Density of states near the Fermi level, maximum atomic spin moment and work function for a set of films with (111) faces

For 16 films with (111) faces, the table gives the density of states near the Fermi level, maximum atomic spin moment and work function. The calculations used PBE as implemented in SIESTA 5.4.2.

| crystal | crystal structure | film | DOS within 0.2 eV of the Fermi level (states/eV per atom) | max. spin moment of an atom (μB) | work function (eV) |
|---|---|---|---|---|---|
| Fe3Ni(111) | Cu3Au type | 4.1 Å | 1.1 | 2.82 | 4.528 |
| Fe2Ni3Pd3(111) | – | 8 Å, Pd at the surface | 0.7 | 3.17 | 5.080 |
| Co3Cu2(111) | – | 10 Å, Cu at the surface | 0.8 | 1.62 | 4.937 |
| Ni(111) | fcc | 8.1 Å | 1.8 | 0.68 | 4.795 |
| Co2Ir4P3(111) | – | 10 Å, Co at the surface | 0.9 | 1.25 | 3.802 |
| Fe2Ni3Pt3(111) | – | 8 Å, Pt at the surface | 0.7 | 3.04 | 5.379 |
| Ni3Pt(111) | – | 8 Å, Pt at the surface | 1.7 | 0.80 | 5.098 |
| PtRh(111) | – | 9 Å, Rh at the surface | 1.9 | 0.78 | 5.009 |
| CoRh(111) | – | 8 Å, Rh at the surface | 1.4 | 1.85 | 5.105 |
| FeNi3(111) | – | 8 Å, Ni at the surface | 0.8 | 3.04 | 4.861 |
| Co(111) | fcc | 8.1 Å | 0.8 | 1.72 | 4.873 |
| Fe3Pt(111) | Cu3Au type | 4.3 Å | 1.1 | 3.03 | 4.661 |
| Ni2Pd(111) | – | 12 Å, Pd at the surface | 1.5 | 0.75 | 5.197 |
| FeNi2(111) | – | 12 Å, Fe at the surface | 1.4 | 2.69 | 4.751 |
| FeNi6Pt(111) | – | 8 Å, Fe at the surface | 1.4 | 3.16 | 4.838 |
| CoNi(111) | – | 8 Å, Ni at the surface | 1.4 | 1.70 | 4.746 |

Where the density of states near the Fermi level is higher, the maximum atomic spin moment is usually smaller. The tendency does not hold for FeNi6Pt(111) and Co3Cu2(111). Although the density of states near the Fermi level of FeNi6Pt(111) is higher (1.4 states/eV per atom against 0.8 states/eV per atom), its maximum atomic spin moment is larger (3.16 μB against 1.62 μB).

A second deviation occurs for FeNi2(111) and Co2Ir4P3(111). Although the density of states near the Fermi level of FeNi2(111) is higher (1.4 states/eV per atom against 0.9 states/eV per atom), its maximum atomic spin moment is larger (2.69 μB against 1.25 μB). The maximum atomic spin moment is largest for Fe2Ni3Pd3(111) and smallest for Ni(111). Crystals that contain iron (7 of them) have a mean maximum atomic spin moment of 2.99 μB, compared with 1.24 μB for the others.